In the table that follows, 12 crystals of space group Pmm2 are listed together with their band gap and effective electron mass. These values were not measured but calculated, with PBE in CP2K 2026.2. The crystal structures had been relaxed beforehand with PBEsol. The mean atomic mass listed in the table followed from the formula alone, not from the calculations.

```
crystal     mean atomic mass (u)  band gap (eV)  electron mass (mₑ)
Ba2NbBiO6                     67          1.241                1.53
BaCaZr2O6                     46          3.399                0.71
BaSrHfTiO6                    55          2.593                0.67
KLaTi2O6                      37          1.804                0.59
KLaHf2O6                      63          3.599                0.55
Hf3GeO8                       61          2.088                0.47
Zr2HfSiO8                     43          1.760                0.40
LaTaPb2O6                     83          1.841                0.39
ZrSiGe2O6                     36          1.726                0.38
ZrHfGe2O8                     45          1.132                0.27
K2NbSbO6                      39          0.454                0.23
Zr3HfS8                       59          0.831                0.17
```

The largest band gap in the table was that of KLaHf2O6, 3.599 eV, and the smallest was that of K2NbSbO6, 0.454 eV. Where the band gap was larger, the effective electron mass was mostly larger too. One exception was Hf3GeO8: its band gap was larger than that of Ba2NbBiO6 (2.088 eV against 1.241 eV), yet its effective electron mass, 0.47 mₑ, was smaller than the 1.53 mₑ of Ba2NbBiO6.